The table gives calculated values of the band gap and ionisation energy for 11 films with (11-20) faces that contain selenium. The calculations were done in the unnamed plane-wave code with PBE.

| crystal | crystal structure | film | band gap (eV) | ionisation energy (eV) |
|---|---|---|---|---|
| MgCdSe2(11-20) | R3m | 4.3 Å | 2.44 | 6.10 |
| ZnCdSe2(11-20) | R3m | 16.8 Å | 1.16 | 5.65 |
| Mg4TeSe3(11-20) | R3m | 8.7 Å | 2.33 | 5.81 |
| Zn3CdSe2S2(11-20) | P3m1 | 10.0 Å | 1.71 | 5.74 |
| ZnCd3Te2Se2(11-20) | P3m1 | 6.7 Å | 1.73 | 5.59 |
| MgZn3Se2S2(11-20) | P3m1 | 10.0 Å | 2.17 | 5.86 |
| Sc2SeC(11-20) | R3m | 5.7 Å | 0.72 | 3.65 |
| ZnCdTeSe(11-20) | R3m | 19.7 Å | 1.02 | 5.40 |
| CdHgSeS(11-20) | P3m1 | 6.5 Å | 1.45 | 5.79 |
| Cd3Hg2SeS4(11-20) | R3m | 4.2 Å | 1.64 | 5.77 |
| MnZn4Se5(11-20) | R3m | 8.2 Å | 0.78 | 5.08 |

Looking at the ionisation energy, the two ends of the range are MgCdSe2(11-20) with 6.10 eV and Sc2SeC(11-20) with 3.65 eV. As a rough trend, the band gap is larger for crystals whose ionisation energy is higher. CdHgSeS(11-20) and ZnCd3Te2Se2(11-20) go against this tendency. CdHgSeS(11-20) has the higher ionisation energy of the two (5.79 eV against 5.59 eV), but its band gap (1.45 eV) is smaller than that of ZnCd3Te2Se2(11-20) (1.73 eV). If the table is split, the 7 crystals that contain cadmium give a mean ionisation energy of 5.72 eV, and the remaining crystals give 5.10 eV.